# Crystals of space group P4/mmm: calculated volume per atom, formation energy and density of states near the Fermi level

Calculations with the unnamed code at the r2SCAN+D3(BJ)-ATM level supply the volume per atom, formation energy and density of states near the Fermi level of the 10 crystals of space group P4/mmm assembled in the table.

```
crystal	volume per atom (Å³)	formation energy (eV/atom)	DOS within 0.2 eV of the Fermi level (states/eV per atom)
La6MgAl	31.707	-0.131	1.2
NbV3N4	9.199	-1.147	0.8
NbMo3N4	10.197	-0.396	0.7
TiAl2Ag	15.915	-0.268	0.5
Ti3NbN4	9.770	-1.785	0.4
Zr3NbN4	11.664	-1.784	0.3
Sr2HfNbO6	13.495	-3.367	0.2
SrCuO2	13.024	-1.961	0.2
ZrTiC2	11.632	-0.966	0.1
Ba2NbBiO6	15.693	-2.590	0.1
```

A mean density of states near the Fermi level of 0.2 states/eV per atom is found for the 3 crystals that contain oxygen, whereas the others reach an average of 0.6 states/eV per atom. The data suggest that the formation energy is generally higher in crystals whose density of states near the Fermi level is higher. One pair that goes against it is Ti3NbN4 and ZrTiC2. Although Ti3NbN4 has the higher density of states near the Fermi level, 0.4 states/eV per atom compared with 0.1 states/eV per atom, its formation energy of -1.785 eV/atom is lower than the -0.966 eV/atom of ZrTiC2.